This table holds the change in volume per atom and distance to the site's neighbours of 8 tin-doped crystals. All values were computed in UPET 0.3.1 at the PET-OMat-S level.

| crystal | crystal structure | defect | change in volume (%) | mean distance to neighbours (Å) |
|---|---|---|---|---|
| SiC | zinc blende | Sn-doped, cell of 32 atoms | 3.05 | 2.1148 |
| Zr2Hf3N5 | R-3m | Sn-doped, cell of 30 atoms | 2.20 | 2.4519 |
| Al3CuP2Se2 | P-4m2 | Sn-doped, cell of 32 atoms | 2.64 | 2.5804 |
| Al2AsP | Cm | Sn-doped, cell of 72 atoms | 0.89 | 2.5942 |
| WSi2 | P6_222 | Sn-doped, cell of 27 atoms | 2.62 | 2.7304 |
| Al5Ga2Sb2As5 | R3m | Sn-doped, cell of 42 atoms | 1.33 | 2.7457 |
| In4Sb3As | P-43m | Sn-doped, cell of 32 atoms | 0.52 | 2.8484 |
| Al5Mo | P6_322 | Sn-doped, cell of 36 atoms | 1.49 | 2.8569 |

The distance to the site's neighbours and the change in volume per atom tend to run against each other. A larger distance to the site's neighbours usually comes with a smaller change in volume per atom. Sn-doped Al5Mo and Sn-doped Al2AsP go the other way. Although the distance to the site's neighbours of Sn-doped Al5Mo is larger (2.8569 Å versus 2.5942 Å), its change in volume per atom of 1.49 % is larger than the 0.89 % found for Sn-doped Al2AsP.